### Calculated distance to the site's neighbours, density of states near the Fermi level and change in volume per atom of antimony-doped crystals that contain silicon

Each of the 7 antimony-doped crystals that contain silicon below appears with its distance to the site's neighbours, density of states near the Fermi level and change in volume per atom, computed with PBEsol in VASP 6.6.1.

```
crystal   crystal structure                                                               defect  mean distance to neighbours (Å)  DOS within 0.4 eV of the Fermi level (states/eV per atom)  change in volume (%)
Si3C                    R3m                                           Sb-doped, cell of 28 atoms                            2.579                                                      0.200                  10.3
CoNiSi4                Pmmn                                           Sb-doped, cell of 24 atoms                            2.634                                                      0.185                   3.7
ZrCo2Si2             I4/mmm                                           Sb-doped, cell of 25 atoms                            2.420                                                      0.615                   3.1
WSiC2                P6_3mc                                           Sb-doped, cell of 32 atoms                            2.120                                                      0.383                   2.5
Si7C                     R3                                           Sb-doped, cell of 32 atoms                            2.193                                                      0.219                   2.1
Ti2SiGe                P2/m  Sb-doped, +1.5% biaxial strain in the (001) plane, cell of 24 atoms                            2.888                                                      0.664                   1.6
Si4GeC                   Pm                                           Sb-doped, cell of 36 atoms                            2.250                                                      0.216                   1.2
```

The distance to the site's neighbours ranges from 2.120 Å for Sb-doped WSiC2 to 2.888 Å for Sb-doped Ti2SiGe. In this set of crystals, the distance to the site's neighbours does not follow the change in volume per atom in any clear way. Taking only the 4 crystals that contain carbon, the mean distance to the site's neighbours comes to 2.285 Å. The remaining crystals give 2.647 Å.